**Crystals of space group R3m that contain antimony: density, volume per atom and band gap**

This table gives calculated values of density, volume per atom and band gap for 8 crystals of space group R3m that contain antimony. The calculations were done with r2SCAN+D4 in the unnamed code.

```
crystal      density (g/cm³)  volume per atom (Å³)  band gap (eV)
Al4BiSbAs2               4.6                  26.4           0.35
GaAlSb2                  4.9                  28.8           0.72
In5SbAsP3                5.2                  27.8           0.00
Ga2In2Sb3P               5.4                  29.3           0.00
BiSbTe3                  6.9                  34.2           0.53
Bi3SbTe3Se3              7.2                  31.6           0.55
AgBiSbI                  7.5                  31.5           0.29
Bi5Sb3                   8.6                  34.2           0.00
```

The 5 crystals that contain bismuth have a mean volume per atom of 31.6 Å³, while the rest have a mean of 28.6 Å³. As a rule, crystals with a larger volume per atom also have a higher density, though there are exceptions. Compare BiSbTe3 with AgBiSbI. Although BiSbTe3 has the larger volume per atom of the two (34.2 Å³ and 31.5 Å³), its density of 6.9 g/cm³ is lower than the 7.5 g/cm³ of AgBiSbI. A useful rule is that density equals the mean atomic mass divided by the volume per atom. For a mass in u and a volume in Å³, multiply by 1.6605 to obtain g/cm³.